The table below collects the longitudinal speed of sound, minimum direct gap, estimated Vickers hardness and transverse speed of sound of 15 crystals with the zinc-blende structure, all of them calculated with LDA in CP2K 2026.2.

| crystal | longitudinal speed of sound (km/s) | minimum direct gap (eV) | estimated Vickers hardness (GPa) | transverse speed of sound (km/s) |
|---|---|---|---|---|
| BP | 11.5 | 3.47 | 26 | 7.5 |
| InP | 4.9 | 0.51 | 5 | 2.6 |
| GaN | 7.5 | 1.82 | 17 | 4.2 |
| GaAs | 5.0 | 0.43 | 7 | 2.9 |
| AlP | 8.0 | 3.23 | 7 | 4.5 |
| GaP | 6.2 | 1.75 | 9 | 3.6 |
| SnC | 6.3 | 2.28 | 16 | 3.8 |
| SiGe | 6.5 | 2.13 | 9 | 3.9 |
| AlAs | 5.9 | 2.10 | 6 | 3.4 |
| SiC | 12.3 | 4.60 | 30 | 7.8 |
| BN | 16.1 | 8.82 | 61 | 10.6 |
| AlSb | 4.8 | 1.73 | 5 | 2.7 |
| BAs | 7.8 | 3.39 | 20 | 5.0 |
| AlN | 10.6 | 4.61 | 19 | 6.2 |
| GeC | 8.3 | 4.74 | 25 | 5.2 |

The transverse speed of sound and the minimum direct gap tend to go together: where the transverse speed of sound is higher, the minimum direct gap is mostly larger as well. A departure from this tendency is seen for BP and GeC. Of the two, BP has the higher transverse speed of sound, 7.5 km/s compared with 5.2 km/s, whereas its minimum direct gap, 3.47 eV, is smaller than the 4.74 eV of GeC. The series BAs 3.39 eV, AlAs 2.10 eV, GaAs 0.43 eV differs only in one element, taken from successively lower rows of the same group, and the minimum direct gap drops at every step. Among the 3 crystals that contain boron, the minimum direct gap is 5.23 eV on average, while the remaining crystals give a mean of 2.49 eV.